## Overview of effective hole mass and minimum direct gap in crystals that contain nitrogen

The values below are effective hole mass and minimum direct gap of 10 crystals that contain nitrogen, computed with LDA as implemented in CP2K 2026.2. These calculations start from structures relaxed with another method, PBE.

| crystal | hole mass (mₑ) | minimum direct gap (eV) |
|---|---|---|
| SiGe5N8 (F-43m) | 0.71 | 1.76 |
| YSc2Ga2N5 (R3m) | 0.66 | 1.38 |
| Si3Ge3N8 (Pm) | 1.21 | 3.35 |
| ScInN2 (R-3m) | 0.41 | 1.33 |
| Al2GaN3 (Pm) | 0.60 | 3.05 |
| Sc4AlGaN6 (C2) | 0.47 | 1.41 |
| Ga3InN4 (Pm) | 0.28 | 0.80 |
| Al3In4BN8 (Cm) | 0.44 | 0.76 |
| Sc4AlInN6 (C2) | 0.53 | 1.66 |
| AlGa5N6 (P31m) | 0.45 | 2.05 |

Where the minimum direct gap is larger, the effective hole mass is usually larger too. Compare AlGa5N6 and YSc2Ga2N5: the minimum direct gap is 2.05 eV for AlGa5N6 and 1.38 eV for YSc2Ga2N5, yet the effective hole mass of AlGa5N6, 0.45 mₑ, is smaller than that of YSc2Ga2N5, 0.66 mₑ. Another counterexample is found in Al2GaN3 and SiGe5N8. With 3.05 eV, Al2GaN3 has a larger minimum direct gap than SiGe5N8 with 1.76 eV, while its effective hole mass (0.60 mₑ) is smaller than that of SiGe5N8 (0.71 mₑ). For the 4 crystals that contain indium, the mean effective hole mass comes to 0.42 mₑ. The remaining crystals average 0.68 mₑ. The largest effective hole mass in the table belongs to Si3Ge3N8 (1.21 mₑ), the smallest to Ga3InN4 (0.28 mₑ). Some of these crystals exist only on paper, and calculations of this kind do not establish whether all of them can be made.